## Crystals that contain vanadium and their calculated maximum zone-centre phonon frequency without LO shift, minimum optical phonon frequency and mean nearest-neighbour distance

The table below gives maximum zone-centre phonon frequency without LO shift, minimum optical phonon frequency and mean nearest-neighbour distance for 7 crystals that contain vanadium. All values were obtained from PET-OMat-S calculations carried out in UPET 0.3.1.

```
crystal           max. phonon at Γ, no LO shift (cm⁻¹)  min. optical phonon at Γ (cm⁻¹)  mean nearest-neighbour distance (Å)
BaVSb2 (I4/mmm)                                  241.8                            -43.8                                 3.01
Mg2ScVO6 (Cc)                                    818.5                             83.1                                 1.91
ZrTaNbVC4 (R3m)                                  660.8                             98.8                                 2.21
Ti5VC4 (P-3m1)                                   665.7                            -47.3                                 2.08
RbV2SbO6 (I-42m)                                 753.1                           -473.4                                 2.09
NbVRu2O8 (Pm)                                    708.1                            -95.3                                 1.96
LuVO4 (I4_1/amd)                                 878.4                             97.9                                 1.82
```

As a rule, though not without exceptions, the crystals with the higher maximum zone-centre phonon frequencies without LO shift show the smaller mean nearest-neighbour distances. RbV2SbO6 runs against this trend. Its maximum zone-centre phonon frequency without LO shift is higher than that of Ti5VC4 (753.1 cm⁻¹ against 665.7 cm⁻¹), yet its mean nearest-neighbour distance is larger (2.09 Å against 2.08 Å). The maximum zone-centre phonon frequency without LO shift ranges from 241.8 cm⁻¹ for BaVSb2 to 878.4 cm⁻¹ for LuVO4. The table reports imaginary phonon frequencies as negative values. Any such value implies that the structure is unstable in its present form.